# Computed maximum zone-centre phonon frequency without LO shift, volume per atom and density for a set of crystals that contain tungsten

The following values of maximum zone-centre phonon frequency without LO shift, volume per atom and density for 8 crystals that contain tungsten are calculated, not measured. The calculations used PET-OMAD-S as implemented in UPET 0.3.1. No calculation is needed for the mean atomic mass, which is determined by the formula.

```
crystal  structure  max. phonon at Γ, no LO shift (cm⁻¹)  volume per atom (Å³)  mean atomic mass (u)  density (g/cm³)
TaNbW2       F-43m                                 228.5                16.507                   160            16.13
W5Mo2C7         Cm                                 676.6                10.277                    85            13.79
HfTiWC       P-6m2                                 652.1                14.665                   106            11.95
TaWO4         Cmmm                                 721.3                11.323                    71            10.48
WSe2      P4_2/mnm                                 302.9                20.995                   114             9.01
WSnO5       Pmn2_1                                 960.4                14.050                    55             6.46
WSeO6       P4/mmm                                 783.6                12.915                    45             5.77
WMoSe6        P4mm                                 358.7                32.089                    94             4.87
```

On the whole, the volume per atom tends to be smaller where the maximum zone-centre phonon frequency without LO shift is higher. WSnO5 and W5Mo2C7 run against this trend. The maximum zone-centre phonon frequency without LO shift of WSnO5 is higher (960.4 cm⁻¹ versus 676.6 cm⁻¹), while its volume per atom is larger (14.050 Å³ versus 10.277 Å³). WMoSe6 has the largest volume per atom in the table, at 32.089 Å³, while W5Mo2C7 has the smallest, at 10.277 Å³. Splitting the table, the 3 crystals that contain selenium give a mean volume per atom of 22.000 Å³, while the others give 13.364 Å³.